The table lists the minimum direct gap and volume per atom of 7 crystals of space group C2/c that contain sulfur, calculated with PBE in VASP. The mean atomic mass column is derived from the formula, not from the calculations.

```
crystal   minimum direct gap (eV)  mean atomic mass (u)  volume per atom (Å³)
LiAuS2                        0.7                    67                 20.24
KFeS2                         0.8                    40                 25.04
CuSbS2                        1.1                    62                 21.87
AgSbS2                        1.5                    73                 24.67
AuSbS2                        1.5                    96                 30.25
Na6Sn2S7                      2.1                    40                 25.48
La2SO6                        4.9                    45                 14.00
```

The table shows no clear relation between the volume per atom and the mean atomic mass. For the 3 crystals that contain antimony, the mean volume per atom is 25.60 Å³, against 21.19 Å³ for the rest.

Among these crystals, the volume per atom is largest for AuSbS2 (30.25 Å³) and smallest for La2SO6 (14.00 Å³). A similar volume per atom does not imply a similar mean atomic mass: KFeS2 and AgSbS2 have volumes per atom of 25.04 Å³ and 24.67 Å³ but mean atomic masses of 40 u and 73 u.